# Density of states near the Fermi level and Fermi velocity of selected crystals of two elements

The table below lists density of states near the Fermi level and Fermi velocity for 13 crystals of two elements, calculated with r2SCAN+rVV10 in VASP 6.6.1. Mean atomic mass comes from the formula alone, not from the calculations.

```
crystal               mean atomic mass (u)  DOS within 0.2 eV of the Fermi level (states/eV per atom)  mean Fermi velocity (×10⁵ m/s)
GaNi3 (Cu3Au type)                   61.45                                                        0.6                            3.05
YIn (CsCl type)                     101.86                                                        0.5                            4.81
CuAu (P4/mmm)                       130.26                                                        0.3                           11.70
TiRh (P4/mmm)                        75.39                                                        1.1                            3.73
AgB (P6_3/mmc)                       59.34                                                        0.2                            6.31
Zn3Pd (P-6m2)                        75.64                                                        0.3                            8.32
LaC2 (I4/mmm)                        54.31                                                        0.3                            7.63
TaB2 (P6/mmm)                        67.52                                                        0.3                            9.14
Te2C (CdI2 type)                     89.07                                                        0.6                            7.04
PtW2 (fluorite)                     187.59                                                        1.2                            4.32
Al2Cu (antifluorite)                 39.17                                                        0.3                           11.87
CuO2 (Fmmm)                          31.85                                                        0.6                            2.45
TiTe2 (R3m)                         101.02                                                        0.5                            2.03
```

As density of states near the Fermi level goes up, Fermi velocity mostly goes down: entries with a higher density of states near the Fermi level usually show a lower Fermi velocity. PtW2 and TiTe2 do not fit the tendency. The density of states near the Fermi level of PtW2 is higher (1.2 states/eV per atom against 0.5 states/eV per atom), while its Fermi velocity is higher (4.32 ×10⁵ m/s against 2.03 ×10⁵ m/s).